**Comparison of change in volume per atom, distance to the site's neighbours and maximum gap near the Fermi level across point defects in crystals that contain gallium**

All 7 point defects in crystals that contain gallium in the table were calculated in the unnamed plane-wave code with PBEsol, and the change in volume per atom, distance to the site's neighbours and maximum gap near the Fermi level given are the resulting values.

| crystal | crystal structure | defect | change in volume (%) | mean distance to neighbours (Å) | max. gap near the Fermi level (eV) |
|---|---|---|---|---|---|
| Al4Ga2As3P3 | P3m1 | Zn-doped, cell of 48 atoms | -0.2 | 2.3817 | 0.989 |
| AlGa2In2P5 | Cm | Se-doped, cell of 30 atoms | 1.3 | 2.5555 | 1.243 |
| LaGaSe2O | Pca2_1 | Zn-doped, cell of 40 atoms | -0.7 | 2.4361 | 1.421 |
| GaCuS2 | I-42d | Hg-doped, cell of 32 atoms | 3.8 | 2.5388 | 0.529 |
| Al2GaB2N5 | R3m | Ge-doped, cell of 40 atoms | -0.1 | 1.8439 | 2.709 |
| AlGa2N3 | P6_3mc | Si-doped, cell of 48 atoms | 0.0 | 1.7881 | 2.251 |
| Li2AlGaO4 | C222_1 | Ag-doped, cell of 32 atoms | 3.4 | 2.2878 | 2.364 |

Broadly speaking, crystals whose distance to the site's neighbours is larger mostly have a smaller maximum gap near the Fermi level. This does not hold for Se-doped AlGa2In2P5 and Zn-doped Al4Ga2As3P3. The distance to the site's neighbours of Se-doped AlGa2In2P5 is larger (2.5555 Å against 2.3817 Å), but its maximum gap near the Fermi level of 1.243 eV is larger than the 0.989 eV of Zn-doped Al4Ga2As3P3.